Below are the minimum direct gap, surface energy and mean nearest-neighbour distance of 15 films with (11-20) faces that contain sulfur. All values come from r2SCAN calculations run in the unnamed code.

| crystal | crystal structure | film | minimum direct gap (eV) | surface energy (J/m²) | mean nearest-neighbour distance (Å) |
|---|---|---|---|---|---|
| ZnBe3Te2S2(11-20) | R3m | 7.7 Å | 2.99 | 0.4 | 2.2063 |
| LiCuS(11-20) | P6_3/mmc | 7.8 Å | 2.57 | 0.5 | 2.2788 |
| Mg2Zn2SeS3(11-20) | P3m1 | 5.9 Å | 3.18 | 0.6 | 2.3333 |
| Zn2Cd2SeS3(11-20) | R3m | 6.0 Å | 2.29 | 0.5 | 2.3742 |
| CaCu2S2(11-20) | P-3m1 | 11.5 Å | 1.56 | 0.7 | 2.3948 |
| CdS(11-20) | wurtzite | 10.3 Å | 2.17 | 0.4 | 2.4981 |
| Cd5SeS4(11-20) | R3m | 8.3 Å | 2.02 | 0.4 | 2.4984 |
| HgGeS(11-20) | P3m1 | 10.7 Å | 1.42 | 0.2 | 2.5164 |
| Hg2SeS(11-20) | P3m1 | 6.4 Å | 1.32 | 0.2 | 2.5380 |
| Hg3TeS2(11-20) | P3m1 | 8.8 Å | 0.97 | 0.1 | 2.5419 |
| CdHgTeS(11-20) | R3m | 8.9 Å | 1.29 | 0.2 | 2.5603 |
| InCdSbS(11-20) | R3m | 8.8 Å | 1.52 | 0.3 | 2.5887 |
| KYS2(11-20) | R-3m | 4.1 Å | 3.55 | 0.6 | 2.7341 |
| SnPbTeS(11-20) | R3m | 11.0 Å | 0.83 | 0.3 | 2.7388 |
| KBiS2(11-20) | R-3m | 10.4 Å | 1.44 | 0.5 | 2.8119 |

KYS2(11-20) has the largest minimum direct gap, 3.55 eV, while SnPbTeS(11-20) has the smallest, 0.83 eV. Where the minimum direct gap is larger, the surface energy is mostly higher too. ZnBe3Te2S2(11-20) departs from this pattern relative to CaCu2S2(11-20). Its minimum direct gap is larger, 2.99 eV against 1.56 eV, while its surface energy is lower, 0.4 J/m² against 0.7 J/m². HgGeS(11-20) and KBiS2(11-20) have nearly the same minimum direct gap, 1.42 eV and 1.44 eV, but clearly different surface energies, 0.2 J/m² and 0.5 J/m². Splitting the table gives a mean minimum direct gap of 2.82 eV for the 3 crystals that contain zinc and 1.72 eV for all others.